Logged here are 9 crystals of four elements with their band gaps, computed at the M08-HX level using VASP. The crystal structures had been relaxed beforehand with r2SCAN. Unlike the other columns, the mean atomic mass is not a computed quantity but follows from the formula.

```
crystal     structure  band gap (eV)  mean atomic mass (u)
In2CdGeAs4      I-42m            2.7                 89.30
CuCSN          P6_3mc            5.7                 30.41
Ga4SbAs2P         R3m            2.9                 72.68
Hg4Te2SeS        P3m1            1.8                146.07
Cd4Te2SeS        P3m1            3.2                101.98
Al4SbAs2P         R3m            2.9                 51.31
CuCNO          P6_3mc            6.5                 26.39
In4SbAs2P         R3m            2.1                 95.23
Zn4Te2SeS        P3m1            4.0                 78.47
```

The largest band gap in the table belongs to CuCNO (6.5 eV), and the smallest to Hg4Te2SeS (1.8 eV). On the whole, crystals with a larger band gap have a lower mean atomic mass. The tendency is not without exceptions. Cd4Te2SeS goes against this: its band gap is larger than that of In2CdGeAs4 (3.2 eV against 2.7 eV), yet its mean atomic mass is higher (101.98 u against 89.30 u). Likewise for Zn4Te2SeS and Al4SbAs2P, where Zn4Te2SeS has the larger band gap of the two at 4.0 eV (against 2.9 eV for Al4SbAs2P) but a mean atomic mass of 78.47 u, which is higher than the 51.31 u found for Al4SbAs2P.